Exercise: comparing mean nearest-neighbour distance, surface energy and work function across films that contain copper

The table below lists the mean nearest-neighbour distance, surface energy and work function of 11 films that contain copper, all calculated with PBEsol in GPAW 26.7.0.

| crystal | crystal structure | film | mean nearest-neighbour distance (Å) | surface energy (J/m²) | work function (eV) |
|---|---|---|---|---|---|
| GaCu2Bi(11-20) | P-6m2 | 6.1 Å | 2.5216 | 0.9 | 4.5 |
| Al2GaCu2(11-20) | P3m1 | 6.2 Å | 2.4820 | 1.0 | 4.5 |
| CuAu2(001) | C2/c | 9.1 Å | 2.6952 | 1.1 | 5.2 |
| CoCu(11-20) | R-3m | 7.4 Å | 2.3779 | 2.3 | 4.5 |
| CuTe(110) | rock salt | 9.5 Å | 2.6176 | 0.6 | 4.7 |
| In6CuAg(110) | C2/m | 7.8 Å | 2.7058 | 0.5 | 4.1 |
| CuRhO2(11-20) | R-3m | 7.7 Å | 1.8727 | 1.4 | 4.6 |
| NiCu2(110) | fluorite | 11.4 Å | 2.3329 | 1.5 | 4.9 |
| AlCu2Au(110) | Pmmm | 8.8 Å | 2.5812 | 1.1 | 4.9 |
| CuW(100) | P4/nmm | 4.8 Å | 2.4764 | 2.9 | 4.0 |
| NiCu3(110) | Pmmm | 6.1 Å | 2.4667 | 1.8 | 5.0 |

In most rows, the mean nearest-neighbour distance is smaller when the surface energy is higher. This is a tendency rather than a strict rule. An exception appears with CuW(100) and CuRhO2(11-20). Although CuW(100) has the higher surface energy (2.9 J/m² against 1.4 J/m²), its mean nearest-neighbour distance of 2.4764 Å is larger than the 1.8727 Å of CuRhO2(11-20). Reading down the mean nearest-neighbour distance column, In6CuAg(110) has the largest value at 2.7058 Å, and CuRhO2(11-20) has the smallest at 1.8727 Å.